# Band gaps of crystals of three elements from calculation

The table lists 15 crystals of three elements with their band gaps, calculated with PW91 in ABINIT. A relaxation with PBE preceded these calculations and fixed the structures. Unlike the other columns, the mean atomic mass comes directly from the formula, not from the calculations. Calculations with PW91 tend to give band gaps below experiment.

| crystal | structure | mean atomic mass (u) | band gap (eV) |
|---|---|---|---|
| ZnTl2I4 | P2_1 | 140 | 2.93 |
| Ta2CoMo | Heusler | 129 | 0.00 |
| Ge2PbTe3 | P-3m1 | 123 | 0.55 |
| Ti2PBr | P-6m2 | 52 | 0.00 |
| TaVO4 | Cmmm | 49 | 0.00 |
| Cs2NiF6 | Fm-3m | 49 | 1.59 |
| ScIn3O6 | R3 | 49 | 2.00 |
| TaSi2C3 | P3m1 | 46 | 0.00 |
| SrZrO3 | cubic perovskite | 45 | 3.32 |
| Rb2NiF6 | Fm-3m | 38 | 1.62 |
| Si7PbC8 | P3m1 | 31 | 0.17 |
| Sc3AlN4 | Cmmm | 27 | 0.34 |
| VAlC2 | P3m1 | 25 | 0.00 |
| Si2GeO6 | C2 | 25 | 4.58 |
| Ti2Al3C4 | P6_3/mmc | 25 | 0.00 |

No clear link between mean atomic mass and band gap can be seen in these values. A mean band gap of 2.48 eV holds for the 4 crystals that contain oxygen, against 0.65 eV for the rest.